Scope: 18 crystals that contain cobalt. Quantities: maximum atomic spin moments. Method: r2SCAN, run in GPAW. No calculation is needed for the mean atomic mass, which follows from the formula.

```json
[
  {"crystal": "Nb3Co3Si2Ge", "structure": "P-6", "max. spin moment of an atom (μB)": 0.7, "mean atomic mass (u)": 65},
  {"crystal": "SrCo2As2", "structure": "I4/mmm", "max. spin moment of an atom (μB)": 0.7, "mean atomic mass (u)": 71},
  {"crystal": "Co3PbC", "structure": "Pm-3m", "max. spin moment of an atom (μB)": 1.1, "mean atomic mass (u)": 79},
  {"crystal": "V3GaCo4", "structure": "I4/mmm", "max. spin moment of an atom (μB)": 1.3, "mean atomic mass (u)": 57},
  {"crystal": "Co2B", "structure": "I4/mcm", "max. spin moment of an atom (μB)": 1.4, "mean atomic mass (u)": 43},
  {"crystal": "Co2B", "structure": "Fddd", "max. spin moment of an atom (μB)": 1.5, "mean atomic mass (u)": 43},
  {"crystal": "CoH", "structure": "rock salt", "max. spin moment of an atom (μB)": 1.6, "mean atomic mass (u)": 30},
  {"crystal": "TaCo", "structure": "CsCl type", "max. spin moment of an atom (μB)": 1.6, "mean atomic mass (u)": 120},
  {"crystal": "CoRu", "structure": "WC type", "max. spin moment of an atom (μB)": 1.7, "mean atomic mass (u)": 80},
  {"crystal": "Cs2ScCoBr6", "structure": "P-3m1", "max. spin moment of an atom (μB)": 1.9, "mean atomic mass (u)": 85},
  {"crystal": "CoAg3", "structure": "Cu3Au type", "max. spin moment of an atom (μB)": 1.9, "mean atomic mass (u)": 96},
  {"crystal": "Co7Pt", "structure": "Fm-3m", "max. spin moment of an atom (μB)": 2.0, "mean atomic mass (u)": 76},
  {"crystal": "CoPt7", "structure": "Fm-3m", "max. spin moment of an atom (μB)": 2.3, "mean atomic mass (u)": 178},
  {"crystal": "Co2As2O7", "structure": "C2/m", "max. spin moment of an atom (μB)": 2.6, "mean atomic mass (u)": 35},
  {"crystal": "TiCoF6", "structure": "Fm-3m", "max. spin moment of an atom (μB)": 2.7, "mean atomic mass (u)": 28},
  {"crystal": "MnCoGe", "structure": "P6_3/mmc", "max. spin moment of an atom (μB)": 3.5, "mean atomic mass (u)": 62},
  {"crystal": "Mn2CoGe", "structure": "F-43m", "max. spin moment of an atom (μB)": 3.7, "mean atomic mass (u)": 60},
  {"crystal": "Fe2CoO4", "structure": "spinel", "max. spin moment of an atom (μB)": 4.0, "mean atomic mass (u)": 34}
]
```

The mean atomic mass does not follow the maximum atomic spin moment in any clear way here.